## Crystals that contain zinc and their calculated formation energy and net spin moment per atom

The formation energy and net spin moment per atom given below for 11 crystals that contain zinc come from calculations with PBE in the unnamed code.

| crystal | formation energy (eV/atom) | net moment per atom (μB) |
|---|---|---|
| Mn6Zn2BN (P4/mmm) | -0.09 | 1.4 |
| Nd2ZnO4 (I4/mmm) | -2.61 | 0.9 |
| Zn2Cu3O5 (R-3m) | -0.69 | 0.0 |
| Zn2Co6BN (P4/mmm) | -0.05 | 0.3 |
| Zn4CdCuO6 (Cm) | -1.13 | 0.1 |
| ZnNiIN (R3m) | 0.45 | 0.4 |
| Mg2ZnCuO4 (R3m) | -1.71 | 0.1 |
| ZnCdCu2F8 (Cccm) | -1.83 | 0.2 |
| ZnCdCo2O4 (Cm) | -0.87 | 0.8 |
| MnZn2Te3 (Imm2) | -0.35 | 0.0 |
| ZnCdCu2F8 (Cmme) | -1.83 | 0.2 |

The mean net spin moment per atom is 0.1 μB among the 5 crystals that contain copper and 0.6 μB among those that do not. No consistent trend links the formation energy to the net spin moment per atom in these data.